# Crystals that contain lead: maximum zone-centre phonon frequency without LO shift and density

The table below gives the maximum zone-centre phonon frequency without LO shift and density of 12 crystals that contain lead, calculated with PET-OMat-S in UPET.

```
crystal        structure  max. phonon at Γ, no LO shift (cm⁻¹)  density (g/cm³)
Al2Pb       antifluorite                                 159.7             5.24
Sn4PbS5           I4/mmm                                 215.7             5.50
SiGePb              Imma                                 362.9             6.05
Sn4PbTe2S3           R3m                                 208.1             6.05
BaMn2PbO6          P-6m2                                 642.5             6.57
Ba2ZrPbO6         P4/mmm                                 685.4             7.05
Ga2PbH2            P-3m1                                1278.6             7.12
Sn2PbC3             P3m1                                 609.9             7.72
Ge2Pb5C3             R3m                                 494.9             8.38
HgPb2Se3           P-3m1                                 147.2             8.41
AlPb2             I4/mmm                                 166.7             8.75
Y2Zn4CoPb4          Pmm2                                 186.6             8.95
```

The density ranges from 5.24 g/cm³ for Al2Pb to 8.95 g/cm³ for Y2Zn4CoPb4. I see no clear relation between the density and the maximum zone-centre phonon frequency without LO shift in this table. Although the density of Ba2ZrPbO6 and that of Ga2PbH2 are almost equal, at 7.05 g/cm³ and 7.12 g/cm³, their maximum zone-centre phonon frequency without LO shift differs clearly: 685.4 cm⁻¹ against 1278.6 cm⁻¹.